Calculated minimum direct gaps are given for 8 crystals of space group P3m1. The calculations were done with r2SCAN+SOC in the unnamed code. The crystal structures were relaxed beforehand with r2SCAN. This is a different method. The column of mean atomic mass comes from the formula, not from the calculations.

| crystal | mean atomic mass (u) | minimum direct gap (eV) |
|---|---|---|
| Cd4TeSe3 | 101.77 | 0.3 |
| MgHgTe2 | 120.02 | 0.4 |
| Mg2Zn2TeS3 | 50.39 | 0.4 |
| Al6Sb2AsP3 | 47.77 | 0.8 |
| Sr3SiS | 64.60 | 0.9 |
| Ca3SiS | 36.08 | 1.1 |
| Y3Sc2InN6 | 46.29 | 1.5 |
| Si7SnC8 | 25.71 | 2.9 |

The minimum direct gap and the mean atomic mass tend to move in opposite directions. A larger minimum direct gap is mostly found with a lower mean atomic mass. MgHgTe2 is an exception. Its minimum direct gap is larger than that of Cd4TeSe3 (0.4 eV against 0.3 eV). Yet its mean atomic mass, 120.02 u, is higher than that of Cd4TeSe3, 101.77 u. Of all entries, the minimum direct gap of Si7SnC8 is largest (2.9 eV). That of Cd4TeSe3 is smallest (0.3 eV).